## Calculated longitudinal speed of sound and elastic constant C33 of crystals of space group P-6m2

This table contains 13 crystals of space group P-6m2 together with their longitudinal speed of sound and elastic constant C33. None of the values were taken from elsewhere, since I calculated all of them with PET-OMAD-S in UPET 0.3.1.

```
crystal     longitudinal speed of sound (km/s)  C33 (GPa)
NbMo2CN2                                   8.1     696.59
CuIr3                                      5.1     479.74
Li5Hg                                      2.8      33.99
SiC                                       11.0     533.25
Cd3Sn3B2C2                                 4.3     129.45
Al2CuPt                                    4.5     244.69
Nb4SeS3                                    6.0     286.16
HfRuWC                                     5.1     466.90
HfTaCu2                                    3.6     248.44
Re6WMo                                     4.7     455.01
TaVN2                                      7.3     749.60
BaPdAs                                     3.5      76.15
Zr4AlIn                                    4.9     190.62
```

Of all the crystals in the table, SiC has the highest longitudinal speed of sound (11.0 km/s) and Li5Hg the lowest (2.8 km/s). There is a rough trend in the table. The crystals with a higher longitudinal speed of sound usually also have a higher elastic constant C33. I noticed at least one case that does not fit. With 11.0 km/s, the longitudinal speed of sound of SiC is higher than the 7.3 km/s of TaVN2, but the elastic constant C33 of SiC is lower, at 533.25 GPa against 749.60 GPa.